Below are 14 crystals that contain silicon with their mean nearest-neighbour distance and minimum optical phonon frequency. Each value was computed in UPET at the PET-OMAD-S level.

```
crystal                mean nearest-neighbour distance (Å)  min. optical phonon at Γ (cm⁻¹)
ZrSi2GeO8 (P3)                                      1.6590                              −42
ZrSi5N8 (F-43m)                                     1.8605                              229
Mo2Si5C7 (R3m)                                      1.9082                               63
Ta2SiC (R-3m)                                       2.3092                              109
Si4GeSn (Cm)                                        2.3920                               73
PdSi (Pnma)                                         2.4355                               93
PdSiGe (P31m)                                       2.4637                               67
TaVSiGe (Pmmm)                                      2.5195                             −107
HfNbSi4 (Amm2)                                      2.5318                              121
TaNbSi2 (R-3m)                                      2.5499                               92
Ag4HgRh2Si (R3m)                                    2.5737                               57
W3Si4 (I4/mmm)                                      2.5738                              115
LiInSi (half-Heusler)                               2.6873                              243
SiPb3 (P-4m2)                                       2.7867                               25
```

Of all entries, SiPb3 shows the largest mean nearest-neighbour distance, 2.7867 Å. At the other end is ZrSi2GeO8, with 1.6590 Å. Plotted against the mean nearest-neighbour distance, the minimum optical phonon frequency shows no clear pattern. The mean nearest-neighbour distance hardly separates TaVSiGe (2.5195 Å) from HfNbSi4 (2.5318 Å). The minimum optical phonon frequency does, at −107 cm⁻¹ and 121 cm⁻¹. In this table, imaginary frequencies are written as negative numbers. A structure with an imaginary frequency is not stable in this form.